### Minimum direct gap and density for a set of crystals of two elements

The table lists the minimum direct gap and density of 10 crystals of two elements. All values were calculated with SCAN in VASP.

| crystal | structure | minimum direct gap (eV) | density (g/cm³) |
|---|---|---|---|
| IrSb3 | Im-3 | 0.32 | 9.34 |
| NbN | I4_1md | 0.85 | 8.21 |
| TlBr | CsCl type | 2.25 | 7.50 |
| GaN | NiAs type | 2.13 | 7.24 |
| Zr3N4 | Fd-3m | 1.14 | 5.75 |
| SiGe9 | Imm2 | 0.44 | 5.01 |
| BaF2 | fluorite | 7.46 | 4.95 |
| TiO2 | P4_2/nmc | 2.87 | 4.53 |
| B6O | R-3m | 2.15 | 2.64 |
| CaCl2 | fluorite | 5.35 | 2.47 |

Crystals with a higher density tend to have a smaller minimum direct gap. An exception is TlBr. Its density of 7.50 g/cm³ is higher than the 5.01 g/cm³ of SiGe9. Its minimum direct gap of 2.25 eV is larger than the 0.44 eV of SiGe9. BaF2 and B6O form another counterexample. The density of BaF2 is higher (4.95 g/cm³ against 2.64 g/cm³), while its minimum direct gap is larger (7.46 eV against 2.15 eV). SiGe9 and BaF2 nearly match in density: 5.01 g/cm³ against 4.95 g/cm³. In minimum direct gap they do not: 0.44 eV against 7.46 eV.